# Point defects in crystals that contain selenium: calculated distance to the site's neighbours and change in volume per atom

The values in the table below are the distance to the site's neighbours and change in volume per atom of 14 point defects in crystals that contain selenium, calculated with MACE-MPA-0+D3(BJ) using MACE.

| crystal | crystal structure | defect | mean distance to neighbours (Å) | change in volume (%) |
|---|---|---|---|---|
| In2TeSe | P6_3mc | Pb-doped, cell of 32 atoms | 2.8991 | 0.155 |
| In4TeSeS2 | P3m1 | Bi-doped, −1.5% biaxial strain in the (0001) plane, cell of 32 atoms | 2.8797 | -0.058 |
| GaInSe2 | R3m | 14.3% Pb | 2.8393 | 1.709 |
| GaInTeSe | Cm | Br-doped, cell of 32 atoms | 2.7664 | -1.049 |
| CdSe | wurtzite | Sn-doped, cell of 36 atoms | 2.7332 | 0.840 |
| Sb4Se3S3 | Pm | As-doped, cell of 40 atoms | 2.7056 | -0.127 |
| Mo4Se5S3 | Cm | Sb-doped, cell of 24 atoms | 2.6574 | 2.936 |
| SnSeS | P-3m1 | 12.5% Ta, −0.8% biaxial strain in the (0001) plane | 2.5423 | -0.495 |
| Al4TeSe2S | P3m1 | Ge-doped, +0.75% biaxial strain in the (0001) plane, cell of 32 atoms | 2.4881 | -0.524 |
| Ga2SeS | R3m | Cl-doped, cell of 28 atoms | 2.4678 | -1.262 |
| Mo2TeSeS2 | P3m1 | P-doped, cell of 24 atoms | 2.4205 | -1.128 |
| GaInSeS | P3m1 | Ge-doped, cell of 32 atoms | 2.4204 | -0.301 |
| MoSe2 | P6_3/mmc | P-doped, cell of 24 atoms | 2.4126 | -1.006 |
| GeSnSe4 | I-4 | 12.5% Al | 2.4000 | -1.550 |

The distance to the site's neighbours follows the change in volume per atom fairly well, in the sense that crystals whose change in volume per atom is larger mostly have a larger distance to the site's neighbours too. Not every pair fits, though. Sb-doped Mo4Se5S3 has a change in volume per atom of 2.936 % and Bi-doped In4TeSeS2 one of -0.058 %, so Sb-doped Mo4Se5S3 is the one with the larger change in volume per atom, and still its distance to the site's neighbours of 2.6574 Å is smaller than the 2.8797 Å of Bi-doped In4TeSeS2. Of all the crystals in the table, Pb-doped In2TeSe has the largest distance to the site's neighbours, at 2.8991 Å, while GeSnSe4 with 12.5% Al has the smallest, at 2.4000 Å.